Calculations with PBEsol in SIESTA yield the maximum atomic spin moment and maximum gap near the Fermi level for 14 point defects in crystals that contain oxygen. These values make up the table.

```
crystal  crystal structure                                            defect  max. spin moment of an atom (μB)  max. gap near the Fermi level (eV)
HfO2                Pca2_1                                          12.5% Nb                             0.708                               3.124
ZrSiO4            I4_1/amd                      Zr vacancy, cell of 35 atoms                             0.523                               3.750
LaAlO3                R-3c                         W-doped, cell of 40 atoms                             2.262                               2.442
Ta2O5                 Pmmn                                             10% N                             0.778                               0.632
Hf2GeO6               C222                         B-doped, cell of 36 atoms                             0.222                               3.883
Si3GeO8                 C2                        Al-doped, cell of 24 atoms                             0.155                               4.299
LaTaO4              Cmc2_1                        Hf-doped, cell of 24 atoms                             0.098                               3.464
SiGeO4                Cmmm    12.5% N, −1% biaxial strain in the (001) plane                             0.759                               1.909
HfSi3O8               P2/m                                           6.25% N                             0.610                               1.123
LiTaO3                 R3c                        Ru-doped, cell of 40 atoms                             1.766                               1.114
YNbO4                 P2/c                  H interstitial, cell of 25 atoms                             0.440                               3.211
TaNbO5                P2/m                         P-doped, cell of 28 atoms                             0.697                               0.751
MgO              rock salt                                           3.7% Au                             0.474                               1.783
La2SO2               P-3m1  16.7% As, +3% biaxial strain in the (0001) plane                             0.648                               1.943
```

At 2.262 μB, the maximum atomic spin moment of W-doped LaAlO3 is the largest in the table. At the other end stands Hf-doped LaTaO4, with 0.098 μB. Crystals with a larger maximum gap near the Fermi level tend to have a smaller maximum atomic spin moment. Compare W-doped LaAlO3 with P-doped TaNbO5. The maximum gap near the Fermi level is 2.442 eV for W-doped LaAlO3 and 0.751 eV for P-doped TaNbO5. The maximum atomic spin moment, however, is 2.262 μB for W-doped LaAlO3 and 0.697 μB for P-doped TaNbO5, so it is larger for W-doped LaAlO3. The tendency also fails for HfO2 with 12.5% Nb and MgO with 3.7% Au. The maximum gap near the Fermi level is larger for HfO2 with 12.5% Nb (3.124 eV) than for MgO with 3.7% Au (1.783 eV). The maximum atomic spin moment, by contrast, is larger for HfO2 with 12.5% Nb (0.708 μB) than for MgO with 3.7% Au (0.474 μB). HfSi3O8 with 6.25% N and Ru-doped LiTaO3 match closely in maximum gap near the Fermi level, at 1.123 eV and 1.114 eV respectively. Their maximum atomic spin moments, 0.610 μB and 1.766 μB, do not.